**Calculated density of states near the Fermi level, surface energy and work function of films with (0001) faces**

In this exercise we examine 12 films with (0001) faces. The table reports their density of states near the Fermi level, surface energy and work function, each calculated with PBEsol as implemented in Quantum ESPRESSO.

```
crystal	crystal structure	film	DOS within 0.2 eV of the Fermi level (states/eV per atom)	surface energy (J/m²)	work function (eV)
Pd(0001)	hcp	4.6 Å	2.236	1.594	5.355
CoNi3(0001)	P6_3/mmc	6.0 Å	1.410	2.290	5.206
Zr(0001)	hcp	12.8 Å	1.249	1.757	4.306
Tc(0001)	hcp	4.4 Å	1.097	2.589	4.826
NbSi2(0001)	P6_222	6.6 Å	0.887	2.508	4.146
VAlO3(0001)	R-3	13.6 Å	0.685	1.705	3.449
Li(0001)	hcp	15.0 Å	0.515	0.524	3.300
Mo3Sn(0001)	P6_3/mmc	9.3 Å	0.479	1.618	4.648
Al(0001)	hcp	11.7 Å	0.420	0.899	4.181
Ge(0001)	hcp	5.0 Å	0.270	0.348	4.103
Zn(0001)	hcp	20.9 Å	0.189	0.478	4.270
HfCu2P2(0001)	P-3m1	18.2 Å	0.150	0.764	4.545
```

Among these crystals, Pd(0001) has the highest density of states near the Fermi level and HfCu2P2(0001) the lowest. A general tendency may be observed here: the higher the surface energy, the higher, as a rule, the density of states near the Fermi level. One exception is NbSi2(0001). Its surface energy of 2.508 J/m² exceeds the 1.594 J/m² of Pd(0001), while its density of states near the Fermi level, at 0.887 states/eV per atom, is lower than that of Pd(0001), at 2.236 states/eV per atom. With surface energies of 1.594 J/m² and 1.618 J/m², Pd(0001) and Mo3Sn(0001) are almost alike in this respect, yet the density of states near the Fermi level is 2.236 states/eV per atom for the one and 0.479 states/eV per atom for the other.